### Effective electron mass and density of crystals of space group C2/m

Listed below are effective electron mass and density of 11 crystals of space group C2/m. Every value was calculated with r2SCAN+D3(BJ) using GPAW 26.7.0.

| crystal | electron mass (mₑ) | density (g/cm³) |
|---|---|---|
| AlCl3 | 0.958 | 2.53 |
| ZnPS3 | 0.325 | 3.26 |
| InCuCl4 | 0.553 | 3.92 |
| AlTe | 0.453 | 4.08 |
| Ga2SeS | 0.182 | 4.50 |
| ZrSeS | 0.629 | 4.65 |
| GaSe | 0.291 | 4.90 |
| Hg3Bi2S2Cl8 | 1.418 | 5.70 |
| GeSn2Se6 | 0.329 | 5.75 |
| HfSeS | 0.598 | 6.72 |
| W2TeS3 | 0.558 | 8.30 |

Comparing the effective electron mass with the density row by row gives no clear pattern. At the top of the range, W2TeS3 reaches a density of 8.30 g/cm³. At the bottom stands AlCl3 with 2.53 g/cm³.